Point defects in crystals that contain oxygen: change in volume per atom and distance to the site's neighbours

Given below are change in volume per atom and distance to the site's neighbours of 11 point defects in crystals that contain oxygen, as calculated with PBEsol using the unnamed plane-wave code.

```
crystal     crystal structure                                           defect  change in volume (%)  mean distance to neighbours (Å)
Na2CO3                   C2/m                                          12.5% B                  0.52                           1.3641
TiO2                 P4_2/mnm  12.5% Ta, −1% biaxial strain in the (001) plane                  1.04                           1.9706
Ta2O5                    Pmmn                                         12.5% Sn                  1.11                           2.0544
KNbO3                    P4mm                       Hf-doped, cell of 30 atoms                  1.16                           2.0747
Ga4InCu3O8               Pmm2                       Zn-doped, cell of 32 atoms                  0.62                           2.0824
BiFeO3                    R3c                       As-doped, cell of 40 atoms                  2.36                           2.0891
ScTaO4                   P2/c                       Zr-doped, cell of 24 atoms                  1.13                           2.1067
ZrO2                 I4_1/amd                                            25% F                 -0.61                           2.1854
Co2CuBiO4                C2/m                       Pd-doped, cell of 32 atoms                  0.33                           2.1965
PbTiO3                 P2_1/m                       Sb-doped, cell of 30 atoms                 -1.73                           2.2509
BiVO4                  I4_1/a                                          6.25% S                  6.17                           2.3232
```

The largest change in volume per atom is found for BiVO4 with 6.25% S (6.17 %), the smallest for Sb-doped PbTiO3 (-1.73 %). No clear relation between the distance to the site's neighbours and the change in volume per atom is seen in this table. A mean change in volume per atom of 2.95 % is found for the 3 crystals that contain bismuth, against 0.41 % for the rest.